Computed density of states near the Fermi level and substitution energy for point defects in crystals that contain tantalum

We calculated the density of states near the Fermi level and substitution energy of 9 point defects in crystals that contain tantalum with PBEsol, running the calculations in the unnamed plane-wave code. The table gathers the results.

```
crystal   crystal structure                      defect  DOS within 0.4 eV of the Fermi level (states/eV per atom)  substitution energy (eV)
Ta2NbN3               P-62c  Zr-doped, cell of 36 atoms                                                       0.10                      -1.2
TaAl3                I4/mmm  Nb-doped, cell of 36 atoms                                                       0.18                      -0.4
Zr3TaC4               Pm-3m  Hf-doped, cell of 32 atoms                                                       0.24                      -0.2
ZrTa5C6               P-3m1   S-doped, cell of 48 atoms                                                       0.29                       1.2
Ta2Nb2C3                R3m  Zr-doped, cell of 28 atoms                                                       0.38                      -0.2
Ta2GaC             P6_3/mmc  Si-doped, cell of 32 atoms                                                       0.39                       3.9
TaNbC2                 Pmma   W-doped, cell of 32 atoms                                                       0.41                       1.1
Ta2Si                I4/mcm  Pb-doped, cell of 24 atoms                                                       0.58                       3.6
Ta2Ni                I4/mcm  Mn-doped, cell of 24 atoms                                                       0.93                       0.5
```

- Start by finding the ends of the range. Mn-doped Ta2Ni has the highest density of states near the Fermi level in the table, 0.93 states/eV per atom, and Zr-doped Ta2NbN3 has the lowest density of states near the Fermi level, 0.10 states/eV per atom.
- In this table, density of states near the Fermi level and substitution energy tend to move in the same direction, with a higher density of states near the Fermi level in most cases pairing with a higher substitution energy.
- Not every pair follows this rule. Mn-doped Ta2Ni has a higher density of states near the Fermi level than Si-doped Ta2GaC (0.93 states/eV per atom against 0.39 states/eV per atom), yet its substitution energy is lower: 0.5 eV against 3.9 eV.

We treat the defects as neutral, and their energies are given for atoms exchanged with the pure elements.